Results for crystals that contain zinc: band gap, volume per atom and density

Using VASP 6.6.1, r2SCAN+D3(BJ) calculations were carried out for 10 crystals that contain zinc. The table holds their calculated band gap, volume per atom and density. No calculation was needed for the mean atomic mass, which followed from the formula.

\begin{tabular}{lrrrrr}
\hline
crystal & structure & mean atomic mass (u) & band gap (eV) & volume per atom (Å³) & density (g/cm³) \\
\hline
Zn3In2S6 & P3m1 & 56.2 & 0.4 & 21.215 & 4.4 \\
ZnSe & P6\_222 & 72.2 & 1.3 & 20.223 & 5.9 \\
Zn4Te3Se & Pmm2 & 90.4 & 1.6 & 26.518 & 5.7 \\
ZnAl2GeO6 & P-6m2 & 28.8 & 0.0 & 10.252 & 4.7 \\
Zn5Hg2TeS6 & R3m & 74.9 & 0.0 & 22.196 & 5.6 \\
ZnGeO3 & R3m & 37.2 & 0.0 & 11.387 & 5.4 \\
ZnO & rock salt & 40.7 & 1.6 & 9.678 & 7.0 \\
ZnHgSe2 & C2/m & 106.0 & 0.0 & 21.677 & 8.1 \\
ZnCdSe2 & P3m1 & 83.9 & 1.3 & 25.347 & 5.5 \\
ZnSnN2 & P3m1 & 53.0 & 0.0 & 13.498 & 6.5 \\
\hline
\end{tabular}

Of all entries, Zn4Te3Se gave the largest volume per atom (26.518 Å³) and ZnO the smallest (9.678 Å³). The volume per atom mostly rose with the mean atomic mass across the table. An exception appeared between ZnHgSe2 and ZnCdSe2. The mean atomic mass was 106.0 u for ZnHgSe2 and 83.9 u for ZnCdSe2, but the volume per atom was 21.677 Å³ and 25.347 Å³, so the volume per atom of ZnHgSe2 was smaller. Averaged over the 3 crystals that contain oxygen, the volume per atom was 10.439 Å³, against 21.525 Å³ for the rest.